# Computed elastic constant C33 and mean nearest-neighbour distance of some crystals of space group R3m

Calculations with MACE-MPA-0 in MACE 0.3.16 give the elastic constant C33 and mean nearest-neighbour distance of the 7 crystals of space group R3m collected in the table.

| crystal | C33 (GPa) | mean nearest-neighbour distance (Å) |
|---|---|---|
| Zr2HfNbN4 | 392 | 2.26 |
| CdSnP2 | 88 | 2.53 |
| AlGaPN | 195 | 2.05 |
| Ga5As4P | 133 | 2.45 |
| RbScPBr | 63 | 2.89 |
| GaSbAsP | 20 | 2.52 |
| Zn6CuO7 | 204 | 2.00 |

As a rule, though not always, the crystals whose mean nearest-neighbour distance is larger are those whose elastic constant C33 is lower. An exception is Zr2HfNbN4: its mean nearest-neighbour distance is larger than that of AlGaPN (2.26 Å against 2.05 Å), yet its elastic constant C33 is higher (392 GPa against 195 GPa). Of all the crystals listed, RbScPBr has the largest mean nearest-neighbour distance (2.89 Å) and Zn6CuO7 the smallest (2.00 Å).